Lattice parameter a, formation energy and transverse speed of sound computed for crystals of space group P-4m2 that contain carbon

For 14 crystals of space group P-4m2 that contain carbon we compute the lattice parameter a, formation energy and transverse speed of sound with MACE-MPA-0, using MACE, and collect the results in the table below.

\begin{tabular}{lrrr}
\hline
crystal & a (Å) & formation energy (eV/atom) & transverse speed of sound (km/s) \\
\hline
GePb2C & 4.0445 & 0.89 & 1.442 \\
WGeC2 & 3.2319 & 0.54 & 2.636 \\
GeSn2C & 3.8783 & 0.50 & 2.107 \\
NbSnC2 & 3.5160 & 0.47 & 2.278 \\
ZrSnC2 & 3.6193 & 0.43 & 1.992 \\
TaSnC2 & 3.5444 & 0.42 & 2.034 \\
SiSnC2 & 3.3039 & 0.29 & 3.980 \\
VWC2 & 3.1878 & 0.15 & 1.746 \\
NbSiC2 & 3.2156 & 0.14 & 2.791 \\
TaSiC2 & 3.1896 & 0.10 & 2.244 \\
Mg2Co3Cu3C2 & 3.8157 & 0.10 & 3.029 \\
Mg2Fe3Co3C2 & 3.8100 & -0.04 & 3.625 \\
NbSi3C4 & 3.1455 & -0.07 & 4.196 \\
Al2CS & 3.4620 & -0.60 & 4.695 \\
\hline
\end{tabular}

The table shows a general tendency for the formation energy to drop as the transverse speed of sound grows. One exception concerns WGeC2 and VWC2: WGeC2 has the higher transverse speed of sound, 2.636 km/s compared with 1.746 km/s, but its formation energy, 0.54 eV/atom, is higher than the 0.15 eV/atom of VWC2. For the formation energy, GePb2C marks the upper end of the table at 0.89 eV/atom, and Al2CS marks the lower end at −0.60 eV/atom. For the 3 crystals that contain germanium, the formation energy averages 0.64 eV/atom. The remaining crystals average 0.13 eV/atom.